# Table of electron affinity, ionisation energy, mean nearest-neighbour distance and band gap for films with (11-20) faces that contain sulfur

The table lists 9 films with (11-20) faces that contain sulfur together with their electron affinity, ionisation energy, mean nearest-neighbour distance and band gap, calculated with LDA in SIESTA.

```
crystal	crystal structure	film	electron affinity (eV)	ionisation energy (eV)	mean nearest-neighbour distance (Å)	band gap (eV)
Zn2SeS(11-20)	P3m1	3.9 Å	3.2	6.5	2.28	3.3
MgZnSeS(11-20)	P3m1	12.1 Å	3.6	6.1	2.37	2.5
CdHgSeS(11-20)	P3m1	8.5 Å	4.4	5.9	2.51	1.4
MgCdTeS(11-20)	R3m	6.5 Å	3.8	5.8	2.50	2.0
CdHgS2(11-20)	R3m	6.2 Å	4.2	5.7	2.47	1.5
MgSnCS(11-20)	R3m	3.8 Å	4.5	5.4	2.14	0.9
Ge2TeS(11-20)	R3m	8.0 Å	4.2	5.0	2.55	0.7
CaPbTeS(11-20)	–	9 Å, S at the surface	3.2	4.7	2.83	1.4
Li2S(11-20)	P6_3/mmc	3.9 Å	1.5	4.6	2.33	3.0
```

Crystals with a larger electron affinity tend to have a smaller band gap. Of MgCdTeS(11-20) and CaPbTeS(11-20), it is MgCdTeS(11-20) that has the larger electron affinity (3.8 eV, against 3.2 eV for CaPbTeS(11-20)). Its band gap, however, is larger: 2.0 eV against 1.4 eV. The largest electron affinity in the table belongs to MgSnCS(11-20), with 4.5 eV, and the smallest to Li2S(11-20), with 1.5 eV.